**Calculated formation energy, density, band gap and mean nearest-neighbour distance of crystals that contain indium**

The table below holds the formation energy, density, band gap and mean nearest-neighbour distance for 20 crystals that contain indium. All values are computed with r2SCAN in VASP.

| crystal | structure | formation energy (eV/atom) | density (g/cm³) | band gap (eV) | mean nearest-neighbour distance (Å) |
|---|---|---|---|---|---|
| Y2GaInN4 | P-42m | -0.947 | 5.52 | 0.8 | 2.095 |
| ZnIn2TeSe3 | Cm | -0.682 | 5.33 | 1.1 | 2.540 |
| MgAlIn3CdS8 | R3m | -0.999 | 4.14 | 2.2 | 2.496 |
| Ti3In | P6_3/mmc | -0.188 | 5.96 | 0.0 | 2.929 |
| InPd2P | Pmn2_1 | -0.475 | 8.83 | 0.0 | 2.507 |
| AlGaIn4Bi4P2 | C222 | -0.101 | 6.33 | 0.0 | 2.682 |
| AgInTe2 | R-3m | -0.262 | 7.29 | 0.0 | 3.000 |
| AlInO3 | R3c | -2.564 | 6.19 | 3.1 | 1.930 |
| ScAl2In3N6 | P2/m | -0.658 | 6.57 | 1.5 | 2.175 |
| ScInN2 | Cmmm | -1.035 | 6.44 | 1.5 | 2.257 |
| Y2Sc2AlInSb6 | P2/m | -0.704 | 5.75 | 0.0 | 2.982 |
| InAu3Bi2 | I4/mmm | -0.043 | 12.52 | 0.0 | 2.855 |
| Ga5In2As7 | Cm | -0.422 | 5.38 | 0.5 | 2.476 |
| AlIn2Si3C3N3 | P31m | -0.471 | 4.91 | 2.7 | 1.879 |
| InCu | R-3m | 0.170 | 8.33 | 0.0 | 2.767 |
| Ga3In2SbAs4 | Cm | -0.369 | 5.47 | 0.3 | 2.507 |
| InI | P6_3/mmc | -0.545 | 3.78 | 2.4 | 3.429 |
| InCdGe | half-Heusler | 0.148 | 6.62 | 0.0 | 2.901 |
| Al2In3As5 | Cm | -0.478 | 4.93 | 0.9 | 2.528 |
| AlInSbN | P3m1 | -0.105 | 5.33 | 0.0 | 2.158 |

The formation energy is highest for InCu, at 0.170 eV/atom, and lowest for AlInO3, at -2.564 eV/atom. Most crystals with a higher formation energy come out with a smaller band gap.

Against this tendency, the band gap of AlIn2Si3C3N3 (2.7 eV) is larger than that of Y2GaInN4 (0.8 eV), although AlIn2Si3C3N3 has a higher formation energy (-0.471 eV/atom against -0.947 eV/atom). The formation energy hardly differs between InPd2P and AlIn2Si3C3N3, at -0.475 eV/atom and -0.471 eV/atom, yet the band gap is 0.0 eV for InPd2P and 2.7 eV for AlIn2Si3C3N3.